## Refractive index and minimum optical phonon frequency of crystals that contain lithium

The refractive index and minimum optical phonon frequency shown here for 14 crystals that contain lithium were not measured but calculated, with r2SCAN as implemented in the unnamed code.

| crystal | structure | long-wavelength refractive index | min. optical phonon at Γ (cm⁻¹) |
|---|---|---|---|
| LiInS2 | I-42d | 2.1 | 88 |
| CaLiF3 | cubic perovskite | 1.5 | -27 |
| LiZnPS4 | I-4 | 2.1 | 87 |
| LiTaO3 | R-3 | 2.0 | 120 |
| Li2Se | antifluorite | 2.0 | 283 |
| LiTaO3 | R3c | 2.2 | 144 |
| Li2SiO3 | Cmc2_1 | 1.6 | 210 |
| Li2CO3 | C2/m | 1.6 | -129 |
| LiGaS2 | I-42d | 2.1 | 122 |
| LiBiO3 | R-3 | 2.1 | 91 |
| LiInSe2 | I-42d | 2.3 | 65 |
| LiTaCu2Se4 | P-42m | 2.3 | 73 |
| BaLiF3 | cubic perovskite | 1.6 | 139 |
| LiScO2 | P6_3/mmc | 1.9 | -131 |

The minimum optical phonon frequency was highest for Li2Se, at 283 cm⁻¹, and lowest for LiScO2, at -131 cm⁻¹. No clear relation between the minimum optical phonon frequency and the refractive index was evident in this table. The phonon frequencies were listed in the table, with imaginary frequencies given as negative numbers. Any such frequency meant that the structure was not stable as given.